Band gap and maximum atomic spin moment in single layers

The band gap and maximum atomic spin moment of 10 single layers were calculated with PBE in VASP and are tabulated below.

```
crystal         band gap (eV)  max. spin moment of an atom (μB)
Cr2SiGeSe6               0.92                              2.99
VSbS4                    0.00                              0.37
CdNiO2                   0.00                              1.25
VSbSe4                   0.00                              1.16
MgMnCl4                  2.01                              4.45
VTeS                     0.00                              1.17
NiBr2                    0.81                              1.38
VSn3S8                   0.00                              0.91
ScFeCl6                  0.80                              3.87
Cr4Si2GeSnSe12           0.85                              3.00
```

Averaged over the 4 crystals that contain vanadium, the band gap is 0.00 eV, compared with 0.90 eV for the rest. Maximum atomic spin moment and band gap tend to rise together, a larger maximum atomic spin moment mostly going with a larger band gap. Although the maximum atomic spin moment of ScFeCl6 is larger than that of Cr2SiGeSe6 (3.87 μB against 2.99 μB), its band gap is smaller (0.80 eV against 0.92 eV).